### Overview of mean nearest-neighbour distance and formation energy in crystals of the CsCl type that contain iridium

This table lists the mean nearest-neighbour distance and formation energy of 7 crystals of the CsCl type that contain iridium, as calculated with r2SCAN in VASP 6.6.1.

| crystal | mean nearest-neighbour distance (Å) | formation energy (eV/atom) |
|---|---|---|
| IrPb | 2.92 | 0.61 |
| AuIr | 2.75 | 0.64 |
| IrMo | 2.71 | 0.35 |
| PtIr | 2.70 | 0.42 |
| GaIr | 2.62 | −0.44 |
| AlIr | 2.59 | −1.06 |
| CuIr | 2.56 | 0.30 |

Crystals with a higher formation energy mostly have a larger mean nearest-neighbour distance as well. Not every pair follows this. For AuIr, the formation energy is higher than for IrPb (0.64 eV/atom against 0.61 eV/atom), but the mean nearest-neighbour distance is smaller (2.75 Å against 2.92 Å). Mean nearest-neighbour distance ranges from 2.56 Å for CuIr to 2.92 Å for IrPb.